**Single layers: ionisation energy and band gap**

We start from a table of 9 single layers. The columns give the ionisation energy and band gap, which were obtained from r2SCAN+D4 calculations run in the unnamed code.

```
crystal       ionisation energy (eV)  band gap (eV)
Sb2Te3                         5.089          0.933
Bi5SbTe9                       5.430          1.133
GaN                            5.524          2.767
AlN                            5.551          3.469
AlIn5TeSe3S2                   6.035          1.920
BN                             6.037          5.230
MgCdI4                         6.645          2.805
AlCl3                          8.289          6.313
CdCl2                          8.371          4.702
```

If we sort by ionisation energy, CdCl2 comes out on top with 8.371 eV and Sb2Te3 ends up last with 5.089 eV. There is a clear tendency here: where the ionisation energy is higher, the band gap is usually larger too. Compare AlIn5TeSe3S2 and GaN. AlIn5TeSe3S2 has the higher ionisation energy, 6.035 eV against 5.524 eV. But its band gap, 1.920 eV, is smaller than the 2.767 eV of GaN. Among the crystals, 3 contain tellurium. Their ionisation energy averages 5.518 eV, and that of the other crystals averages 6.736 eV.